**Table of effective hole mass and density for crystals of space group R3**

Below you find the effective hole mass and density for 11 crystals of space group R3. The numbers are calculated values. We used PBEsol in Quantum ESPRESSO.

| crystal | hole mass (mₑ) | density (g/cm³) |
|---|---|---|
| InCo3O6 | 3.992 | 6.93 |
| Al4GaIn3O12 | 2.618 | 5.97 |
| NaNb2HO6 | 2.605 | 4.29 |
| ScGaIn2O6 | 1.996 | 6.33 |
| Li2NbVO6 | 1.936 | 4.09 |
| Li2HfMoO6 | 1.927 | 5.77 |
| Li7NbO6 | 1.203 | 3.08 |
| Ba2SrAl3Si3H3 | 1.196 | 3.72 |
| Li7VO6 | 1.082 | 2.74 |
| ScAlGa2S6 | 0.880 | 3.64 |
| AlGa2InS6 | 0.600 | 4.22 |

Crystals with a larger effective hole mass tend to have a higher density as well. Take Li7NbO6 and AlGa2InS6. The effective hole mass of Li7NbO6 is larger, 1.203 mₑ against 0.600 mₑ. But its density is lower, 3.08 g/cm³ against 4.22 g/cm³. Of all crystals here, InCo3O6 has the highest density: 6.93 g/cm³. Li7VO6 has the lowest density: 2.74 g/cm³. Li2NbVO6 and Li2HfMoO6 have nearly the same effective hole mass, 1.936 mₑ and 1.927 mₑ. Their density differs clearly: 4.09 g/cm³ against 5.77 g/cm³. The mean density is 5.86 g/cm³ for the 4 crystals that contain indium. It is 3.90 g/cm³ for all the others.